Computed values for films with (110) faces: electron affinity, minimum direct gap and ionisation energy

Calculations with HSEsol in VASP gave the electron affinity, minimum direct gap and ionisation energy of 10 films with (110) faces. The table below shows the results. All structures were first relaxed with r2SCAN. The values were then calculated on these structures.

| crystal | crystal structure | film | electron affinity (eV) | minimum direct gap (eV) | ionisation energy (eV) |
|---|---|---|---|---|---|
| CdSiBi2(110) | I-42d | 11.5 Å | 4.10 | 0.655 | 4.60 |
| PbO2(110) | rutile | 14.1 Å | 7.84 | 0.707 | 8.49 |
| InCuSe2(110) | I-42d | 8.1 Å | 4.23 | 1.545 | 5.77 |
| SiGe(110) | zinc blende | 7.9 Å, H-capped | 3.17 | 1.828 | 5.00 |
| MgSiAs2(110) | I-42d | 4.2 Å | 4.07 | 1.916 | 5.86 |
| HfSi2C3(110) | Cmc2_1 | 5.0 Å | 2.34 | 1.923 | 4.13 |
| InAgSe2(110) | I-42d | 6.4 Å | 4.11 | 2.256 | 6.35 |
| CuI(110) | zinc blende | 19.0 Å | 2.96 | 2.727 | 5.68 |
| AlAs(110) | zinc blende | 4.0 Å | 3.53 | 2.902 | 6.21 |
| BiVO4(110) | I4_1/amd | 10.3 Å | 4.89 | 3.784 | 8.60 |

The lowest ionisation energy is found for HfSi2C3(110), with 4.13 eV. The highest is found for BiVO4(110), with 8.60 eV. Most crystals with a higher ionisation energy also show a larger electron affinity. CuI(110) and CdSiBi2(110) are an exception. CuI(110) has the higher ionisation energy (5.68 eV against 4.60 eV). Yet its electron affinity is smaller, at 2.96 eV against 4.10 eV. The mean ionisation energy is 4.90 eV for the 4 crystals that contain silicon. It is 6.85 eV for the rest.